## Elastic constant C12, elastic constant C33 and Debye temperature of crystals that contain tin

For 9 crystals that contain tin, I ran MACE-MPA-0 calculations in MACE 0.3.16 and collected the elastic constant C12, elastic constant C33 and Debye temperature in the table below. Unlike the other columns, the mean atomic mass comes from the formula, not from the calculations.

```
crystal     structure  mean atomic mass (u)  C12 (GPa)  C33 (GPa)  elastic Debye temperature (K)
Li4ZnAg2Sn        R3m                    53         26       90.8                          256.6
Cu2ZnSnS4       I-42m                    55         59       82.8                          292.0
RbLaSn2O6      P4/mmm                    56         74      276.8                          487.9
Ba3Hf2SnO9     P4/mmm                    69         83      279.4                          463.5
GeSnTeS           R3m                    88         24       38.9                          182.9
ZnCdSn2Sb4        I-4                   113         36       54.8                          158.7
Ta3Mn3Sn2       P-6m2                   118        107      167.2                          223.8
Ag3Au3Sn2       P-6m2                   144         67       95.6                          123.4
InAu6Sn         P-6m2                   177        101       88.6                           99.4
```

There is a tendency for the mean atomic mass to be lower where the Debye temperature is higher. RbLaSn2O6 has a higher Debye temperature than Li4ZnAg2Sn (487.9 K vs. 256.6 K), yet the mean atomic mass of RbLaSn2O6 is higher: 56 u vs. 53 u. The Debye temperature ranges from 99.4 K for InAu6Sn up to 487.9 K for RbLaSn2O6. Keep in mind that these calculations say nothing about whether each crystal can be made. Some of them exist only on paper.